Crystals that contain sulfur, calculated band gap, volume per atom and density

The following band gap, volume per atom and density values were obtained from VASP 6.6.1 calculations with r2SCAN. The set comprised 14 crystals that contain sulfur. Unlike the other columns, the mean atomic mass came directly from the composition.

```
crystal,band gap (eV),volume per atom (Å³),density (g/cm³),mean atomic mass (u)
BaNa2S2 (P-3m1),3.56,26.97,3.0,49.5
V3S4 (P6_3/m),0.00,16.53,4.0,40.2
ZnCu3S4 (P-43m),0.00,17.79,4.5,48.0
Zn2CdHg2S5 (Imm2),0.99,23.11,5.8,80.5
Ca4SeS3 (Pm-3m),2.74,23.94,2.9,41.9
Au2S3 (Fdd2),0.25,20.88,7.8,98.0
Li2S (antifluorite),3.85,15.31,1.7,15.3
TaReTe2S2 (Imm2),0.00,23.11,8.2,114.4
ReSnTe2S2 (Imm2),0.00,27.98,6.2,104.0
CdHgSeS (I-4m2),0.24,27.50,6.4,106.0
Bi2SeSI2 (Pmc2_1),1.91,34.06,6.4,130.5
Hf2Sn2S5O3 (Cm),0.83,19.00,5.8,66.9
BaCSNCl (P2_1/m),4.50,23.47,3.3,46.2
Fe2TeS6 (P4_2/mnm),0.00,19.60,4.1,48.0
```

The highest density in the table belonged to TaReTe2S2, at 8.2 g/cm³, and the lowest to Li2S, at 1.7 g/cm³. As a rule, where the density was higher, the mean atomic mass was higher too. The trend did not hold for V3S4 compared with BaNa2S2. Although V3S4 had the higher density (4.0 g/cm³ versus 3.0 g/cm³), its mean atomic mass (40.2 u) was lower than that of BaNa2S2 (49.5 u). Volumes per atom were 26.97 Å³ for BaNa2S2 and 16.53 Å³ for V3S4. Because density is mean atomic mass divided by volume per atom, this extra room made BaNa2S2 the less dense crystal despite its heavier atoms.